The table lists the band gaps of 10 crystals of space group Pm that contain nitrogen, calculated with r2SCAN in VASP. The calculations used structures relaxed beforehand with PBEsol. Mean atomic masses were taken from the chemical formulas, not from the calculations.

| crystal | mean atomic mass (u) | band gap (eV) |
|---|---|---|
| Ta2NbCN2 | 82.5 | 0.0 |
| TaNbCN | 75.0 | 0.0 |
| Zr4HfTiN6 | 56.3 | 0.0 |
| Hf3Si3N8 | 52.3 | 2.6 |
| HfSi2GeSn2N8 | 46.9 | 1.8 |
| ZrSiGeN4 | 35.4 | 2.5 |
| Zr3Si3N8 | 33.6 | 2.3 |
| Ge2SiN4 | 32.8 | 3.4 |
| Ti3Si3N8 | 24.3 | 1.9 |
| Al2GaBN4 | 23.8 | 4.2 |

The mean atomic mass mostly fell as the band gap rose across the table. Against this, Hf3Si3N8 had a larger band gap than Ti3Si3N8 (2.6 eV and 1.9 eV), while its mean atomic mass was higher (52.3 u and 24.3 u). For the 6 entries that contain silicon, the mean band gap came to 2.4 eV. For the others it came to 1.1 eV. Down one group of the periodic table, the band gap rose steadily: Ti3Si3N8 1.9 eV, Zr3Si3N8 2.3 eV, Hf3Si3N8 2.6 eV.